**Calculated maximum atomic spin moment, work function and density of states near the Fermi level of films with (001) faces**

The maximum atomic spin moment, work function and density of states near the Fermi level of 15 films with (001) faces follow, all computed in VASP with r2SCAN. These calculations use structures relaxed earlier with PBE.

<table>
<tr><th>crystal</th><th>crystal structure</th><th>film</th><th>max. spin moment of an atom (μB)</th><th>work function (eV)</th><th>DOS within 0.2 eV of the Fermi level (states/eV per atom)</th></tr>
<tr><td>SrMnPbO4(001)</td><td>–</td><td>12 Å, Pb at the surface</td><td>2.8</td><td>4.496</td><td>0.1</td></tr>
<tr><td>VO2(001)</td><td>rutile</td><td>7.1 Å</td><td>1.1</td><td>5.222</td><td>0.3</td></tr>
<tr><td>Sr2CrO4(001)</td><td>I4/mmm</td><td>12.7 Å</td><td>2.0</td><td>3.157</td><td>0.5</td></tr>
<tr><td>LaMnSi2(001)</td><td>Cmcm</td><td>4.0 Å</td><td>3.7</td><td>3.390</td><td>0.5</td></tr>
<tr><td>MnGe(001)</td><td>P2_13</td><td>9.5 Å</td><td>3.6</td><td>4.355</td><td>0.5</td></tr>
<tr><td>Mn2As(001)</td><td>P4/nmm</td><td>19.0 Å</td><td>3.9</td><td>3.760</td><td>0.6</td></tr>
<tr><td>Cs2Mo(001)</td><td>Pnma</td><td>18.9 Å</td><td>4.0</td><td>1.889</td><td>0.6</td></tr>
<tr><td>FeGe(001)</td><td>P2_13</td><td>4.7 Å</td><td>2.7</td><td>4.578</td><td>0.7</td></tr>
<tr><td>Co3Cu2(001)</td><td>Immm</td><td>6.3 Å</td><td>1.9</td><td>4.531</td><td>0.7</td></tr>
<tr><td>Fe2Ni2Pt(001)</td><td>–</td><td>13 Å, Pt at the surface</td><td>3.1</td><td>4.836</td><td>0.7</td></tr>
<tr><td>Fe2Ni3(001)</td><td>–</td><td>13 Å, Ni at the surface</td><td>3.0</td><td>4.289</td><td>0.8</td></tr>
<tr><td>Co5Ru(001)</td><td>P2/m</td><td>18.6 Å</td><td>2.0</td><td>5.084</td><td>0.8</td></tr>
<tr><td>Fe(001)</td><td>bcc</td><td>5.7 Å</td><td>3.2</td><td>3.758</td><td>1.0</td></tr>
<tr><td>Ni3Pd2(001)</td><td>C2/m</td><td>10.9 Å</td><td>1.0</td><td>4.706</td><td>1.1</td></tr>
<tr><td>Co3Ir2(001)</td><td>Immm</td><td>6.5 Å</td><td>2.1</td><td>4.905</td><td>1.2</td></tr>
</table>

A larger work function mostly comes with a smaller maximum atomic spin moment. Not every pair follows the rule. The work function of Fe2Ni2Pt(001) is larger than that of Sr2CrO4(001), 4.836 eV against 3.157 eV, yet its maximum atomic spin moment, 3.1 μB, is larger than that of Sr2CrO4(001), 2.0 μB.

The 4 crystals that contain manganese have a mean maximum atomic spin moment of 3.5 μB, the rest 2.4 μB. Of all entries, Ni3Pd2(001) shows the smallest maximum atomic spin moment, 1.0 μB, and Cs2Mo(001) the largest maximum atomic spin moment, 4.0 μB.